# Calculated gap between filled and empty levels and defect formation energy of oxygen vacancies in crystals that contain oxygen

The table below lists the gap between filled and empty levels and defect formation energy of 16 oxygen vacancies in crystals that contain oxygen, as calculated with PBEsol in VASP.

| crystal | crystal structure | defect | gap between filled and empty levels (eV) | defect formation energy (eV) |
|---|---|---|---|---|
| ScZnAlO4 | R3m | O vacancy (next to 1 Al and 3 Sc), −3% biaxial strain in the (0001) plane, cell of 27 atoms | 0.664 | 6.770 |
| TaAlO4 | P2/c | O vacancy (next to 1 Al and 2 Ta), cell of 23 atoms | 0.971 | 6.333 |
| LuNbO4 | P2/c | O vacancy (4-fold site), cell of 23 atoms | 0.886 | 5.750 |
| HfSiO4 | Cmmm | O vacancy (next to 2 Si), cell of 23 atoms | 0.217 | 5.490 |
| NbGa2SbO8 | Cm | O vacancy (site 8 of 8), cell of 35 atoms | 1.015 | 5.287 |
| MnWO4 | P2/c | O vacancy (next to 1 Mn and 2 W), cell of 23 atoms | 0.299 | 5.171 |
| CaCO3 | R-3c | O vacancy, cell of 29 atoms | 3.162 | 4.959 |
| MgZn3O4 | Amm2 | O vacancy (next to 2 Mg and 2 Zn), cell of 31 atoms | 1.686 | 4.843 |
| Si3SnO8 | Cmmm | O vacancy (next to 2 Si and 1 Sn), cell of 23 atoms | 2.779 | 4.722 |
| Mg4Zn3O7 | Cm | O vacancy (site 1 of 7), cell of 27 atoms | 1.784 | 4.510 |
| GeSnO4 | Pmn2_1 | O vacancy (next to 2 Ge and 1 Sn), cell of 23 atoms | 0.812 | 4.295 |
| AlIn2Cu3O6 | C2/m | O vacancy (next to 2 Al, 1 Cu and 1 In), cell of 35 atoms | 1.191 | 4.110 |
| MgZnO2 | P3m1 | O vacancy (site 5 of 6), cell of 47 atoms | 1.414 | 3.836 |
| VSO5 | P4/n | O vacancy (1-fold site), cell of 27 atoms | 0.374 | 3.099 |
| NaV3O8 | P2_1/m | O vacancy (site 6 of 8), cell of 47 atoms | 0.000 | 2.892 |
| SiO2 | P6_322 | O vacancy (site 2 of 2), cell of 35 atoms | 5.386 | 1.078 |

Among all entries, the gap between filled and empty levels is largest for the O vacancy in SiO2, with 5.386 eV, and smallest for the O vacancy in NaV3O8, with 0.000 eV. The values of defect formation energy and gap between filled and empty levels do not appear to be related in any systematic way here. All defects considered are neutral. Their energies are given for atoms exchanged with the pure elements.